### Mean nearest-neighbour distance, density of states near the Fermi level and band gap of crystals that contain oxygen, calculated values

For this sheet I ran r2SCAN-L calculations in VASP on 16 crystals that contain oxygen. The table gives the resulting mean nearest-neighbour distance, density of states near the Fermi level and band gap.

```
crystal    structure  mean nearest-neighbour distance (Å)  DOS within 0.2 eV of the Fermi level (states/eV per atom)  band gap (eV)
Sc3InO         Pm-3m                                2.402                                                      0.696            0.0
CdO        rock salt                                2.370                                                      0.182            0.0
Sc3GaO         Pm-3m                                2.349                                                      0.626            0.0
SrAgO2        P4/mmm                                2.256                                                      0.163            0.0
SrLaZr2O6      I-42m                                2.204                                                      0.401            0.0
Ba2TiTaO6      Fm-3m                                2.193                                                      0.238            0.0
SrLaNb2O6      I-42m                                2.158                                                      0.390            0.0
SrLiO2        P4/mmm                                2.120                                                      0.881            0.0
CaCrO2        P4/mmm                                2.090                                                      0.521            0.0
Lu2CuO4       I4/mmm                                2.081                                                      0.100            0.0
CaCuO2        P4/mmm                                2.067                                                      0.182            0.0
LaWO4           Cmmm                                2.035                                                      0.419            0.0
LuWO4           Cmmm                                2.002                                                      0.445            0.0
NiPdO2          R-3m                                1.952                                                      0.610            0.0
AlWO4           Cmmm                                1.897                                                      0.173            0.0
CoNiO2          R-3m                                1.838                                                      0.277            0.0
```

Among these crystals, the mean nearest-neighbour distance of Sc3InO is largest, at 2.402 Å, while that of CoNiO2 is smallest, at 1.838 Å. The mean nearest-neighbour distance and the density of states near the Fermi level do not appear to be related in any clear way here. Although CaCrO2 and Lu2CuO4 have nearly equal mean nearest-neighbour distances, 2.090 Å and 2.081 Å, their densities of states near the Fermi level of 0.521 states/eV per atom and 0.100 states/eV per atom are clearly different.